Table of work function and density of states near the Fermi level for films with (11-20) faces

The table lists work function and density of states near the Fermi level for 7 films with (11-20) faces. All values were calculated with PW91 in SIESTA. The structures were relaxed with PBEsol before these calculations.

```
crystal,crystal structure,film,work function (eV),DOS within 0.2 eV of the Fermi level (states/eV per atom)
IrRu(11-20),WC type,9.5 Å,4.542,1.379
WN(11-20),WC type,10.0 Å,4.175,0.426
ZrHfC2(11-20),P-6m2,8.3 Å,2.912,0.381
CoPtO2(11-20),R-3m,5.6 Å,4.750,0.636
ZrTi2C(11-20),P6_3/mmc,6.1 Å,2.669,1.170
TaNbN(11-20),P3m1,6.2 Å,3.103,0.708
HfWC(11-20),P3m1,7.7 Å,3.031,0.680
```

At 4.750 eV, the work function of CoPtO2(11-20) is the largest here. The work function of ZrTi2C(11-20), 2.669 eV, is the smallest. The work function and the density of states near the Fermi level show no clear relation here. Crystals that contain carbon, 3 of them, have a mean work function of 2.871 eV. The remaining ones have a mean of 4.143 eV.